# Table of densities of states at the Fermi level for crystals of four elements

This exercise uses 13 crystals of four elements. Their densities of states at the Fermi level come from calculations with PBE in GPAW 26.7.0. Before these calculations, the structures had been relaxed with PBEsol. The mean atomic mass is not a calculated result. It follows from the formula.

```
crystal             DOS at the Fermi level (states/eV per atom)  mean atomic mass (u)
TlBAsP (R3m)                                               0.14                 80.27
BSbAsP (R3m)                                               0.19                 59.62
ZnAu2SnTe4 (I-42m)                                         0.19                136.05
CoNiSi2Ge2 (R-3m)                                          0.21                 53.18
Sr2TiTaO6 (Fm-3m)                                          0.21                 50.01
TaWSi3Ge (P4mm)                                            0.22                 86.95
CoPtSi2Ge2 (R-3m)                                          0.23                 75.91
TiTaPb2O6 (Fm-3m)                                          0.28                 73.92
Rb2VAsP (Immm)                                             0.42                 65.55
Zr4In2BO (P-3m1)                                           0.44                 77.67
Li2TaOsO6 (R3)                                             0.47                 48.11
FeMoAsP (P3m1)                                             0.65                 64.42
Co3W3SiGe2 (P-6)                                           0.96                100.18
```

There is no clear connection between the mean atomic mass and the density of states at the Fermi level in these data. Co3W3SiGe2 has the highest density of states at the Fermi level in the table, 0.96 states/eV per atom. The lowest density of states at the Fermi level belongs to TlBAsP, with 0.14 states/eV per atom.